Table of maximum atomic spin moment and mean nearest-neighbour distance: crystals of two elements

This table covers 8 crystals of two elements. Their maximum atomic spin moment and mean nearest-neighbour distance come from optB88-vdW calculations run in VASP.

```
crystal,max. spin moment of an atom (μB),mean nearest-neighbour distance (Å)
MnPt (P4/mmm),3.79,2.713
FePb (P2_13),2.39,2.764
MnNi (Amm2),2.31,2.490
MnAs (Pnma),1.90,2.359
CoMo (CsCl type),1.43,2.594
AlCo3 (Cu3Au type),1.28,2.519
FeGe (P2_13),1.13,2.376
Ni2H (R-3m),0.22,1.832
```

At 2.764 Å, the mean nearest-neighbour distance of FePb is the largest in the set, and at 1.832 Å, that of Ni2H is the smallest. In most pairs, the crystal with the larger mean nearest-neighbour distance also has the larger maximum atomic spin moment.

Compare CoMo with MnNi: the mean nearest-neighbour distance is 2.594 Å against 2.490 Å, while the maximum atomic spin moment is 1.43 μB against 2.31 μB, so CoMo has the smaller maximum atomic spin moment despite the larger mean nearest-neighbour distance. The comparison of AlCo3 with MnAs gives one more exception. Although AlCo3 has the larger mean nearest-neighbour distance (2.519 Å against 2.359 Å), its maximum atomic spin moment is smaller than that of MnAs (1.28 μB against 1.90 μB).